### Poisson's ratio, density and Young's modulus of crystals of space group Pm-3m

The Poisson's ratio, density and Young's modulus shown for these 16 crystals of space group Pm-3m come from PET-OMAD-S calculations run in UPET.

\begin{tabular}{lrrr}
\hline
crystal & Poisson's ratio & density (g/cm³) & Young's modulus (GPa) \\
\hline
CoNi3Si8 & 0.313 & 5.0 & 185 \\
Y3PbC & 0.184 & 7.0 & 150 \\
Ca3SbN & 0.157 & 3.8 & 124 \\
Ge & 0.335 & 6.4 & 70 \\
Pb4TeS3 & 0.296 & 7.8 & 62 \\
CaPb3Se4 & 0.287 & 7.3 & 61 \\
Ba3CdF8 & 0.368 & 5.3 & 57 \\
SrSn3Te4 & 0.281 & 6.1 & 55 \\
SnPb3Te4 & 0.294 & 7.9 & 54 \\
Cs3KF4 & 0.293 & 4.3 & 30 \\
CsK3Br4 & 0.278 & 3.0 & 18 \\
Cs3KCl4 & 0.282 & 3.1 & 18 \\
Cs3KBr4 & 0.299 & 3.6 & 15 \\
Cs3RbBr4 & 0.296 & 3.7 & 15 \\
Rb3LiI4 & 0.294 & 3.6 & 15 \\
Cs3KI4 & 0.309 & 3.7 & 11 \\
\hline
\end{tabular}

Across these crystals, the Poisson's ratio gives no clear guide to the Young's modulus. The Poisson's ratio follows no single direction along Cs3KF4 0.293, Cs3KCl4 0.282, Cs3KBr4 0.299, Cs3KI4 0.309, where only one element changes down its group. At 0.368, the Poisson's ratio of Ba3CdF8 is the highest in the table. That of Ca3SbN, at 0.157, is the lowest. The Poisson's ratio hardly separates CoNi3Si8 from Cs3KI4 (0.313 against 0.309), while the Young's modulus does (185 GPa against 11 GPa).